# Energy above the bulk, mean nearest-neighbour distance and band gap across a set of single layers

Calculated values of energy above the bulk, mean nearest-neighbour distance and band gap for 12 single layers are collected in the table. The calculations used PBE+D3(BJ) in GPAW.

```
crystal      energy above the bulk (J/m²)  mean nearest-neighbour distance (Å)  band gap (eV)
WAsBr                               0.825                                2.605           0.00
TaTeS                               0.627                                2.577           0.00
Cu3Bi2                              0.801                                2.546           0.00
TiSnSe3S                            0.376                                2.542           0.00
As2TeC2                             0.729                                2.082           0.00
VBiSe2S2                            0.477                                2.458           0.00
Hf3Te2SeS3                          0.407                                2.633           0.15
ZrPtSe2S2                           0.502                                2.482           0.51
BiSb5Te6Se3                         0.435                                2.976           0.68
HfSn3S8                             0.328                                2.567           0.82
CeZrS2O2                            0.391                                2.363           0.96
ZnPbSe2                             0.333                                2.593           1.40
```

The energy above the bulk is highest for WAsBr (0.825 J/m²) and lowest for HfSn3S8 (0.328 J/m²). Crystals with a larger band gap mostly have a lower energy above the bulk, though not without exceptions. Compare ZrPtSe2S2 with TiSnSe3S: ZrPtSe2S2 has the larger band gap, 0.51 eV against 0.00 eV, and still its energy above the bulk (0.502 J/m²) is higher than that of TiSnSe3S (0.376 J/m²). Taking the 6 crystals that contain selenium as one group, their mean energy above the bulk is 0.422 J/m², against 0.617 J/m² for the rest.